## Elastic constant C11 and elastic constant C12 across crystals of space group F-43m

This page collects the calculated elastic constant C11 and elastic constant C12 of 16 crystals of space group F-43m, obtained with MACE-MPA-0 in MACE.

| crystal | C11 (GPa) | C12 (GPa) |
|---|---|---|
| CaMg4Sc | 61.7 | 23.66 |
| WSiO4 | 69.9 | 84.80 |
| BaPbSO6 | 80.0 | 7.73 |
| Ni2AuBi | 95.3 | 115.14 |
| InNi2Au | 117.4 | 143.55 |
| Fe2PtPb | 129.0 | 151.77 |
| InNi2Cu | 132.5 | 139.30 |
| MnAlAgPt | 153.0 | 146.46 |
| MgSc4ZnO8 | 217.8 | 114.40 |
| MgAl4CdO8 | 228.7 | 148.37 |
| BeCoNiGe | 243.4 | 176.48 |
| Fe2CoGe | 258.9 | 180.07 |
| TiNiWMo | 272.7 | 185.70 |
| TaNiWMo | 276.2 | 241.53 |
| TaIrWMo | 290.9 | 269.94 |
| NbCo4W | 345.2 | 185.62 |

TaIrWMo has the highest elastic constant C12 in the table, 269.94 GPa, and BaPbSO6 the lowest elastic constant C12, 7.73 GPa. Elastic constant C11 and elastic constant C12 mostly rise together: a higher elastic constant C11 usually means a higher elastic constant C12.

MgSc4ZnO8 goes against this: its elastic constant C11 is higher than that of InNi2Au (217.8 GPa against 117.4 GPa), yet its elastic constant C12 is lower (114.40 GPa against 143.55 GPa). Of the crystals, 3 contain molybdenum. Their mean elastic constant C12 is 232.39 GPa, against 124.41 GPa for the others.